Values of birefringence, refractive index and mean nearest-neighbour distance are given for 8 crystals of space group P3m1 that contain oxygen. They were obtained from PBEsol calculations run in VASP 6.6.1.

```
crystal      birefringence, extraordinary less ordinary index  long-wavelength refractive index  mean nearest-neighbour distance (Å)
LaScO3                                                 -0.053                             2.253                                2.180
MgBeO2                                                 -0.009                             1.769                                1.718
Mg4SiGeO8                                               0.047                             1.734                                1.808
LuYO3                                                  -0.036                             2.107                                2.233
Mg4TiSiO8                                               0.057                             1.785                                1.821
LaYO3                                                  -0.039                             2.171                                2.308
Mg3ZnSiGeO8                                            -0.013                             1.807                                1.807
La2LuYO6                                               -0.035                             2.152                                2.281
```

The mean nearest-neighbour distance ranges from 1.718 Å for MgBeO2 to 2.308 Å for LaYO3. The table shows a broad positive relation between refractive index and mean nearest-neighbour distance: a higher refractive index usually accompanies a larger mean nearest-neighbour distance. The trend does not hold for LaScO3 relative to La2LuYO6: refractive index 2.253 against 2.152, mean nearest-neighbour distance 2.180 Å against 2.281 Å. The crystal with the higher refractive index thus has the smaller mean nearest-neighbour distance.